Comparing mean nearest-neighbour distance, Drude plasma energy and lattice parameter b across crystals of space group Pmm2

In this section we compare 10 crystals of space group Pmm2. With PBEsol in GPAW 26.7.0, we calculate their mean nearest-neighbour distance, Drude plasma energy and lattice parameter b, which the table lists.

```
crystal,mean nearest-neighbour distance (Å),Drude plasma energy (eV),b (Å)
AgIrW2,2.752,4.7,4.486
AgIrWMo,2.747,4.7,4.461
PtIrW2,2.729,5.4,4.448
PtIrWMo,2.722,5.4,4.434
CuIrW2,2.688,5.0,4.377
CuIrWMo,2.681,5.0,4.357
TaNbCN,2.220,4.6,2.977
TaWCN,2.201,1.9,2.919
TaMoCN,2.196,2.2,2.923
TiTaCN,2.191,4.1,2.960
```

Most crystals follow one pattern here: the higher the Drude plasma energy, the larger the lattice parameter b. The trend breaks for PtIrWMo and AgIrW2. Although the Drude plasma energy of PtIrWMo is higher (5.4 eV, compared with 4.7 eV for AgIrW2), the lattice parameter b of PtIrWMo is smaller (4.434 Å, compared with 4.486 Å). The 4 crystals that contain tantalum have a mean Drude plasma energy of 3.2 eV, while the others average 5.0 eV.